### Computed lattice parameter a and formation energy for crystals of space group I-42m

Using VASP 6.6.1 with rev-vdW-DF2, I obtained the lattice parameter a and formation energy of 9 crystals of space group I-42m, listed in the table below.

```
crystal      a (Å)  formation energy (eV/atom)
CdAg2GeTe4  6.3866                      −0.098
Cu2HgPbTe4  6.3087                      −0.053
Cu2HgSnTe4  6.2846                      −0.103
Li2AlGaI8   6.2253                      −0.876
CdCu2GeTe4  6.2074                      −0.135
AlPO4       5.4554                      −2.459
ZnCu2GeS4   5.3166                      −0.547
Si3GeS8     4.8079                      −0.627
WSi2GeO8    4.4440                      −2.001
```

Crystals with a higher formation energy tend to have a larger lattice parameter a as well, although the trend is not without exceptions. This does not hold for ZnCu2GeS4 and Li2AlGaI8. Although the formation energy of ZnCu2GeS4 is higher (−0.547 eV/atom compared with −0.876 eV/atom), its lattice parameter a of 5.3166 Å is smaller than the 6.2253 Å of Li2AlGaI8. I also find the tendency broken for Si3GeS8 and AlPO4. Here Si3GeS8 has a formation energy of −0.627 eV/atom and AlPO4 one of −2.459 eV/atom, so the formation energy of Si3GeS8 is higher, but the lattice parameter a of Si3GeS8 is smaller, at 4.8079 Å against 5.4554 Å. Averaged over the 4 crystals that contain tellurium, the formation energy is −0.097 eV/atom. For the remaining crystals, the mean is −1.302 eV/atom.